We start from a table of 17 crystals of space group Pmmm. The columns give the minimum direct gaps, which were obtained from PBE calculations run in CP2K. One column is different: the mean atomic mass is simply taken from the formula of each crystal.

| crystal | mean atomic mass (u) | minimum direct gap (eV) |
|---|---|---|
| MgZnCd2S4 | 55.34 | 0.397 |
| YScAlN3 | 33.81 | 0.541 |
| Cs2Ge2I3Br3 | 103.15 | 0.564 |
| YScGaN3 | 40.93 | 0.888 |
| ZrSiGe2O8 | 32.71 | 0.943 |
| YScInN3 | 48.45 | 1.031 |
| Zr2SiGeO8 | 34.26 | 1.073 |
| TiGeO4 | 30.75 | 1.194 |
| ZrSiO4 | 30.55 | 1.370 |
| HfTi2GeO8 | 39.57 | 1.549 |
| Si2GeSnO8 | 31.29 | 1.584 |
| ZrHfSn2O8 | 52.93 | 1.609 |
| ZrHfSi2O8 | 37.82 | 1.668 |
| HfTiO4 | 48.39 | 1.815 |
| RbTl5BrCl5 | 113.71 | 2.609 |
| CsPbICl2 | 107.58 | 2.914 |
| BaCaZrHfO6 | 54.31 | 3.478 |

If we sort the crystals by minimum direct gap, the mean atomic mass values come out in no recognisable order. Now follow one element down its group in the periodic table: YScAlN3 0.541 eV, YScGaN3 0.888 eV, YScInN3 1.031 eV. The minimum direct gap rises at each step. The largest minimum direct gap in the table belongs to BaCaZrHfO6 (3.478 eV). The smallest belongs to MgZnCd2S4 (0.397 eV).